Calculated formation energy and net spin moment per atom for crystals that contain nickel

Below, the formation energy and net spin moment per atom are listed for 14 crystals that contain nickel. These values were obtained from calculations with PBE+U in VASP.

<table>
<tr><th>crystal</th><th>formation energy (eV/atom)</th><th>net moment per atom (μB)</th></tr>
<tr><td>NaCaNi2F7 (Imma)</td><td>-2.993</td><td>0.000</td></tr>
<tr><td>VFeNiO4 (Cc)</td><td>-1.836</td><td>0.000</td></tr>
<tr><td>LiNiSbO4 (Imma)</td><td>-1.893</td><td>0.000</td></tr>
<tr><td>Na3CdNi2F9 (P4/mmm)</td><td>-2.523</td><td>0.000</td></tr>
<tr><td>Ta2ZnNi3O9 (P3c1)</td><td>-2.294</td><td>0.000</td></tr>
<tr><td>Ba3SrNi4F16 (Cm)</td><td>-3.283</td><td>0.000</td></tr>
<tr><td>Sr2NiSi2O7 (P-42_1m)</td><td>-2.955</td><td>0.167</td></tr>
<tr><td>Sr6Co3NiO12 (P1)</td><td>-2.323</td><td>0.318</td></tr>
<tr><td>Sr3Ni2O5 (Cm)</td><td>-2.219</td><td>0.400</td></tr>
<tr><td>Gd3Ni2CuPb12 (P-62m)</td><td>-0.043</td><td>0.406</td></tr>
<tr><td>VNi3AsO8 (C2/m)</td><td>-1.713</td><td>0.462</td></tr>
<tr><td>FeNi2Ag3O6 (C2/m)</td><td>-0.889</td><td>0.585</td></tr>
<tr><td>Mn4Ni3AuO12 (Im-3)</td><td>-1.315</td><td>0.850</td></tr>
<tr><td>EuAl3Ni2 (Cmcm)</td><td>-0.533</td><td>1.196</td></tr>
</table>

The net spin moment per atom and the formation energy broadly rise together: the crystals with a larger net spin moment per atom mostly have a higher formation energy. Against this tendency, Sr6Co3NiO12 has a larger net spin moment per atom than VFeNiO4 (0.318 μB against 0.000 μB) and still a lower formation energy (-2.323 eV/atom against -1.836 eV/atom). A mean net spin moment per atom of 0.000 μB is found for the 3 crystals that contain fluorine, compared with 0.399 μB for the rest.